Computed mean nearest-neighbour distance, effective electron mass and effective hole mass across crystals that contain oxygen

The table below lists the mean nearest-neighbour distance, effective electron mass and effective hole mass of 10 crystals that contain oxygen, all calculated with PBE in Quantum ESPRESSO.

```
crystal       structure  mean nearest-neighbour distance (Å)  electron mass (mₑ)  hole mass (mₑ)
SiCO4                Cc                                 1.42               0.580           4.195
CrInO3              R3c                                 2.02               0.378           3.167
NaCNO               R3m                                 1.52               0.663           2.646
Li2TaNbO6          P4/m                                 2.06               0.466           1.819
Li4AlGa2InO8         C2                                 1.88               0.431           1.794
MnGeO4             Cmmm                                 1.90               0.436           1.652
MgTiO3              R3m                                 1.87               0.458           1.526
KAs4IO6          P6/mmm                                 2.12               0.371           1.094
MgZnO2               Cm                                 1.99               0.266           0.870
TaNbH2O6            R-3                                 1.58               0.567           0.777
```

- Of all the entries, KAs4IO6 reaches the largest mean nearest-neighbour distance and SiCO4 the smallest mean nearest-neighbour distance, at 2.12 Å and 1.42 Å respectively.
- Where the mean nearest-neighbour distance is larger, the effective electron mass is mostly smaller.
- Against this trend, Li2TaNbO6 has a larger mean nearest-neighbour distance than Li4AlGa2InO8 (2.06 Å and 1.88 Å), but an effective electron mass that is larger, 0.466 mₑ as opposed to 0.431 mₑ.

Whether all of these crystals can actually be made is not shown by calculations of this kind, and some of them exist only on paper.